## Mean nearest-neighbour distance, minimum optical phonon frequency, maximum zone-centre phonon frequency without LO shift and density of states near the Fermi level of crystals of three elements

Below are the mean nearest-neighbour distance, minimum optical phonon frequency, maximum zone-centre phonon frequency without LO shift and density of states near the Fermi level of 9 crystals of three elements. The values are results of vdW-DF-C09 calculations carried out with SIESTA.

| crystal | structure | mean nearest-neighbour distance (Å) | min. optical phonon at Γ (cm⁻¹) | max. phonon at Γ, no LO shift (cm⁻¹) | DOS within 0.2 eV of the Fermi level (states/eV per atom) |
|---|---|---|---|---|---|
| Sc3CuO | Pm-3m | 2.32 | 117.1 | 532.6 | 0.99 |
| TaAlRu2 | P4/mmm | 2.66 | 139.5 | 366.4 | 0.23 |
| Zr3Ti3Hg2 | R32 | 2.73 | 90.3 | 299.9 | 0.73 |
| MgAlAg2 | Heusler | 2.80 | 103.9 | 260.1 | 0.21 |
| In4CuAg | I422 | 2.83 | 67.5 | 205.8 | 0.39 |
| SrHgCl3 | R3c | 2.85 | −183.1 | 200.0 | 0.33 |
| GaInSe2 | R-3m | 2.86 | 77.2 | 158.9 | 0.28 |
| LaGaAu | P6_3/mmc | 2.86 | 36.4 | 199.1 | 0.73 |
| InCd2Ag | F-43m | 2.98 | 91.7 | 129.8 | 0.35 |

The largest mean nearest-neighbour distance in the table is that of InCd2Ag, 2.98 Å, and the smallest is that of Sc3CuO, 2.32 Å. There is a tendency for the mean nearest-neighbour distance to be smaller in crystals whose maximum zone-centre phonon frequency without LO shift is higher. The table reports imaginary phonon frequencies as negative values. Any such value means that the structure is unstable in its present form.